I calculated the density and mean nearest-neighbour distance of 8 crystals that contain nickel with rev-vdW-DF2, using CP2K, and put the results in the table below. The mean atomic mass isn't a calculated result. It follows directly from the formula.

| crystal | density (g/cm³) | mean nearest-neighbour distance (Å) | mean atomic mass (u) |
|---|---|---|---|
| NiO (P4/nmm) | 5.99 | 1.900 | 37.3 |
| Ni2SiGe (Pmc2_1) | 6.98 | 2.310 | 54.5 |
| NiPdGe2 (P2_1/m) | 8.39 | 2.421 | 77.6 |
| Al2Ni (CdI2 type) | 4.52 | 2.470 | 37.6 |
| TiNi (P2_1/m) | 6.51 | 2.520 | 53.3 |
| NiRu3 (Pmmm) | 11.50 | 2.575 | 90.5 |
| NiHg4 (Im-3m) | 12.36 | 2.658 | 172.2 |
| LuNiBi (half-Heusler) | 11.23 | 2.770 | 147.5 |

In general, the mean atomic mass and the mean nearest-neighbour distance go up together here. Where the mean atomic mass is higher, the mean nearest-neighbour distance tends to be larger too. I'd point to Ni2SiGe and Al2Ni as one exception. The mean atomic mass is 54.5 u for Ni2SiGe and 37.6 u for Al2Ni, while the mean nearest-neighbour distance is 2.310 Å for Ni2SiGe and 2.470 Å for Al2Ni, so the mean nearest-neighbour distance of Ni2SiGe is smaller despite its higher mean atomic mass. Likewise, NiPdGe2 has a higher mean atomic mass than TiNi (77.6 u compared with 53.3 u), and still its mean nearest-neighbour distance is smaller, at 2.421 Å compared with 2.520 Å. I find almost equal mean atomic mass values for NiO and Al2Ni, 37.3 u and 37.6 u, but a clear gap in the mean nearest-neighbour distance, 1.900 Å against 2.470 Å.